The outward shift of the neighbours and maximum shift of a host atom of 8 selenium vacancies were calculated with SevenNet-l3i5. The program was SevenNet 0.13.0. The results are in the table.

```
crystal   crystal structure                                                               defect  mean outward shift of neighbours (Å)  max. shift of a host atom (Å)
Ga2Se3               I4_1md                           Se vacancy (3-fold site), cell of 39 atoms                                  0.09                           1.13
Zn3Te2Se              I-4m2                                         Se vacancy, cell of 29 atoms                                  0.07                           0.97
Zn5Se2S3                 Cm                           Se vacancy (site 2 of 2), cell of 29 atoms                                 -0.08                           0.71
TaNb3Se8               P2/m                           Se vacancy (site 3 of 4), cell of 23 atoms                                  0.31                           0.36
SrSe                 I4/mmm  Se vacancy, +3% biaxial strain in the (001) plane, cell of 31 atoms                                  0.15                           0.16
WSeS                      –                                  Se vacancy, sheet, cell of 35 atoms                                  0.06                           0.11
PbSe              rock salt                                         Se vacancy, cell of 31 atoms                                  0.10                           0.10
Pt2TeSe3                  –                    Se vacancy (site 1 of 3), sheet, cell of 23 atoms                                  0.04                           0.09
```

Of all the crystals, the Se vacancy in TaNb3Se8 has the largest outward shift of the neighbours. It is 0.31 Å. At the other end stands the Se vacancy in Zn5Se2S3, with -0.08 Å. There is no clear connection between the outward shift of the neighbours and the maximum shift of a host atom in these data.